**Data for crystals of space group P3m1: minimum direct gap and effective electron mass**

The 9 crystals of space group P3m1 below are listed with their minimum direct gap and effective electron mass, computed by r2SCAN+rVV10 in VASP. All calculations use structures previously relaxed with rev-vdW-DF2. The mean atomic mass is not a calculated result. It follows from the chemical formula.

| crystal | mean atomic mass (u) | minimum direct gap (eV) | electron mass (mₑ) |
|---|---|---|---|
| Ge2Sb2Se2S3 | 71.43 | 0.34 | 0.2 |
| SnPb2Te2Se | 144.55 | 0.57 | 0.1 |
| AlB3P2N2 | 18.67 | 0.85 | 0.3 |
| W4Te5Se3 | 134.19 | 0.93 | 0.5 |
| AlAsPN | 36.72 | 1.02 | 0.5 |
| Zn2GeO3 | 41.90 | 1.22 | 0.3 |
| W3MoSe7S | 102.69 | 1.28 | 0.5 |
| WMo2O6 | 52.41 | 1.43 | 0.6 |
| PtAsF | 96.33 | 1.71 | 0.7 |

A larger effective electron mass mostly goes with a larger minimum direct gap in these crystals. The trend does not hold for W4Te5Se3 relative to Zn2GeO3: effective electron mass 0.5 mₑ against 0.3 mₑ, minimum direct gap 0.93 eV against 1.22 eV. The crystal with the larger effective electron mass thus has the smaller minimum direct gap.

No crystal in the table exceeds PtAsF in effective electron mass (0.7 mₑ), and none falls below SnPb2Te2Se (0.1 mₑ). The 3 crystals that contain tungsten have a mean effective electron mass of 0.5 mₑ, the remaining ones 0.3 mₑ.